Calculations with MACE-MPA-0 in MACE 0.3.16 give the surface energy and mean nearest-neighbour distance for each of the 9 films with (110) faces that contain copper in the table.

```
crystal        crystal structure    film  surface energy (J/m²)  mean nearest-neighbour distance (Å)
CuIr(110)                 P4/mmm  11.3 Å                   1.91                               2.6002
GaCuSe2(110)               I-42d   9.8 Å                   0.37                               2.3992
Zr2Cu(110)                I4/mmm  11.3 Å                   1.58                               2.7842
Al2NiCu(110)              P4/mmm   6.2 Å                   1.23                               2.4857
Al2Cu(110)          antifluorite   8.1 Å                   1.14                               2.4850
CuBr(110)            zinc blende   6.1 Å                  -0.02                               2.3938
Cu(110)                      fcc   5.0 Å                   1.52                               2.5036
NiCu(110)              CsCl type   4.0 Å                   1.44                               2.4503
Al4Ni5Cu(110)             P4/mmm   8.1 Å                   1.61                               2.4384
```

No crystal in the table has a mean nearest-neighbour distance above that of Zr2Cu(110), which is 2.7842 Å, and none has one below that of CuBr(110), which is 2.3938 Å. On the whole, the surface energy and the mean nearest-neighbour distance rise together: where the surface energy is higher, the mean nearest-neighbour distance is mostly larger too. Compare Al4Ni5Cu(110) with Al2NiCu(110): the surface energy is higher for Al4Ni5Cu(110) (1.61 J/m²) than for Al2NiCu(110) (1.23 J/m²), while the mean nearest-neighbour distance of Al4Ni5Cu(110) (2.4384 Å) is smaller than that of Al2NiCu(110) (2.4857 Å). This is an exception to the tendency.